**Crystals of space group P3m1: calculated effective hole mass, density and minimum direct gap**

Using VASP at the PBEsol level, I obtained the effective hole mass, density and minimum direct gap for 10 crystals of space group P3m1, as tabulated below.

```
crystal      hole mass (mₑ)  density (g/cm³)  minimum direct gap (eV)
MgBeCdS3              0.519             3.29                     2.07
Al5In3P8              0.353             3.40                     1.27
MgZn6HgS8             0.518             4.46                     1.09
Al2Ga6As7P            0.148             4.76                     0.62
Be3HgSeS3             0.608             4.84                     1.14
Zn6CdHgS8             0.452             4.85                     0.82
Ca2Mg4Bi3P            0.141             5.09                     0.48
Ca2Mg4Bi3As           0.132             5.26                     0.47
Ag2ICl                0.468             5.34                     0.81
Cd3SnTeSe3            0.419             5.44                     0.60
```

As a rule, though not without exceptions, the crystals with a larger minimum direct gap are those whose density is lower. An exception is found for Zn6CdHgS8 and Al2Ga6As7P: the minimum direct gap of Zn6CdHgS8 is larger (0.82 eV against 0.62 eV), yet its density is higher (4.85 g/cm³ against 4.76 g/cm³). The 4 crystals that contain sulfur have a mean minimum direct gap of 1.28 eV, against 0.71 eV for the rest. At the upper end of the minimum direct gap values lies MgBeCdS3 with 2.07 eV. At the lower end lies Ca2Mg4Bi3As with 0.47 eV.